## Summary of change in volume per atom, distance to the site's neighbours and maximum gap near the Fermi level for point defects in crystals that contain magnesium

This memo collects calculated change in volume per atom, distance to the site's neighbours and maximum gap near the Fermi level for 11 point defects in crystals that contain magnesium. The calculations were run with r2SCAN in VASP 6.6.1.

| crystal | crystal structure | defect | change in volume (%) | mean distance to neighbours (Å) | max. gap near the Fermi level (eV) |
|---|---|---|---|---|---|
| MgZn2O3 | R3 | 16.7% Cl | 13.310 | 2.46 | 2.0 |
| MgSnB2O6 | R-3 | 12.5% Si | 2.628 | 1.61 | 4.0 |
| Mg2InCuS4 | I-42m | Ag-doped, cell of 32 atoms | 2.000 | 2.53 | 1.6 |
| MgZnO2 | Pm | N-doped, cell of 32 atoms | 0.656 | 2.03 | 1.2 |
| Mg5ZnO6 | C2/m | 20% Cu | 0.633 | 2.13 | 1.8 |
| Mg3CdF8 | C2/m | 6.25% O | 0.583 | 2.08 | 3.0 |
| MgTiNi2Sb2 | I-42d | 25% Te | 0.510 | 2.83 | 0.4 |
| MgO | rock salt | Zn-doped, cell of 32 atoms | 0.384 | 2.13 | 5.2 |
| MgTe | wurtzite | Hg-doped, cell of 36 atoms | 0.299 | 2.85 | 2.3 |
| MgZn3O4 | Pm | 25% N | 0.188 | 1.98 | 1.4 |
| Mg2Sn3O8 | P6_3mc | Zn-doped, cell of 26 atoms | -0.030 | 2.03 | 2.7 |

The maximum gap near the Fermi level ranges from 0.4 eV for MgTiNi2Sb2 with 25% Te to 5.2 eV for Zn-doped MgO. There is no clear connection between the distance to the site's neighbours and the maximum gap near the Fermi level of these crystals.